This table covers 8 crystals of space group P1. The band gap, density and volume per atom shown for each were computed with r2SCAN, and the runs were done in the unnamed plane-wave code.

<table>
<tr><th>crystal</th><th>band gap (eV)</th><th>density (g/cm³)</th><th>volume per atom (Å³)</th></tr>
<tr><td>TaNbSe5</td><td>0.286</td><td>5.9</td><td>26.9</td></tr>
<tr><td>AlTlCu2SeS3</td><td>0.278</td><td>5.3</td><td>21.0</td></tr>
<tr><td>Al2Ga3InP6</td><td>1.878</td><td>3.7</td><td>21.2</td></tr>
<tr><td>Be4Se3S5</td><td>0.993</td><td>3.1</td><td>19.2</td></tr>
<tr><td>TaNbTe5Se3</td><td>0.000</td><td>6.9</td><td>27.5</td></tr>
<tr><td>TaNbO5</td><td>3.143</td><td>6.5</td><td>12.8</td></tr>
<tr><td>Al4Ga4SiGe3O20</td><td>4.017</td><td>4.3</td><td>11.6</td></tr>
<tr><td>TaNbS5</td><td>0.550</td><td>4.4</td><td>23.2</td></tr>
</table>

Crystals with a larger band gap mostly have a smaller volume per atom, though the trend is not strict. One exception is TaNbS5, with a band gap of 0.550 eV and a volume per atom of 23.2 Å³, compared with AlTlCu2SeS3, with a band gap of 0.278 eV and a volume per atom of 21.0 Å³. Its band gap is larger, but its volume per atom is larger.